This table collects 6 crystals that contain rhodium. Their density and density of states near the Fermi level were calculated with GPAW at the MS2 level.

<table>
<tr><th>crystal</th><th>density (g/cm³)</th><th>DOS within 0.2 eV of the Fermi level (states/eV per atom)</th></tr>
<tr><td>Al2RhRu (Heusler)</td><td>8.08</td><td>0.252</td></tr>
<tr><td>MnRh3B2C2 (P-6m2)</td><td>8.83</td><td>0.278</td></tr>
<tr><td>Rh2P (antifluorite)</td><td>9.38</td><td>0.304</td></tr>
<tr><td>Rh2Sb (antifluorite)</td><td>10.19</td><td>0.392</td></tr>
<tr><td>TaRh (P4/mmm)</td><td>15.25</td><td>0.751</td></tr>
<tr><td>PtRh (P4/mmm)</td><td>17.29</td><td>1.589</td></tr>
</table>

Among the crystals in the table, PtRh has the highest density of states near the Fermi level at 1.589 states/eV per atom, and Al2RhRu has the lowest at 0.252 states/eV per atom. There is no pair of crystals here whose order by density of states near the Fermi level differs from their order by density.